**The elastic constant C12 and mean nearest-neighbour distance of crystals of space group F-43m**

I ran PET-OMat-S calculations in UPET for 12 crystals of space group F-43m, and the table collects the resulting elastic constant C12 and mean nearest-neighbour distance.

| crystal | C12 (GPa) | mean nearest-neighbour distance (Å) |
|---|---|---|
| NaLiZr4O8 | 83 | 2.170 |
| MnAlCoSi | 145 | 2.439 |
| TiNbCo4 | 138 | 2.491 |
| CoNiCuRu | 151 | 2.501 |
| Sc4MnZnSe8 | 49 | 2.570 |
| MnAl4HgSe8 | 54 | 2.575 |
| Ni2CuSn | 151 | 2.591 |
| TiIrWMo | 176 | 2.717 |
| TiAlWMo | 178 | 2.732 |
| ZrGaIr4 | 199 | 2.752 |
| FeCoAgPb | 96 | 2.793 |
| Mg2AlTl | 43 | 3.091 |

Knowing the elastic constant C12 of a crystal in this table does not help much in guessing its mean nearest-neighbour distance. Mg2AlTl has the largest mean nearest-neighbour distance here (3.091 Å), while NaLiZr4O8 sits at the other end with 2.170 Å.